For 8 films with (110) faces, the electron affinity, ionisation energy and band gap were calculated with RPBE+D3 using GPAW 26.7.0, and the results are collected in the table below. The crystal structures were relaxed beforehand with PBEsol, a different method from the one used for the values here.

| crystal | crystal structure | film | electron affinity (eV) | ionisation energy (eV) | band gap (eV) |
|---|---|---|---|---|---|
| AlSb(110) | zinc blende | 4.4 Å | 3.636 | 5.051 | 1.42 |
| MgO(110) | rock salt | 4.5 Å | 2.933 | 4.339 | 1.41 |
| Rb3I2Br(110) | P4/mmm | 12.1 Å | 1.499 | 4.983 | 3.48 |
| BaTe(110) | rock salt | 19.7 Å | 2.505 | 3.853 | 1.35 |
| In2SbP(110) | – | 8 Å, Sb at the surface | 3.569 | 4.143 | 0.57 |
| InP(110) | – | 8 Å, P at the surface | 3.764 | 5.161 | 1.40 |
| InAs(110) | zinc blende | 8.6 Å | 3.883 | 4.822 | 0.94 |
| SiO2(110) | I-42d | 7.1 Å | 3.536 | 7.738 | 4.20 |

As a rule, though not without exceptions, the crystals with a larger band gap are also those with a higher ionisation energy. Rb3I2Br(110) and InP(110) illustrate an exception: the band gap of Rb3I2Br(110) (3.48 eV) is larger than that of InP(110) (1.40 eV), but the ionisation energy of Rb3I2Br(110) (4.983 eV) is lower than that of InP(110) (5.161 eV). The 3 crystals that contain indium have a mean band gap of 0.97 eV, against 2.37 eV for the rest. In terms of band gap, SiO2(110) (4.20 eV) and In2SbP(110) (0.57 eV) mark the two ends of the range.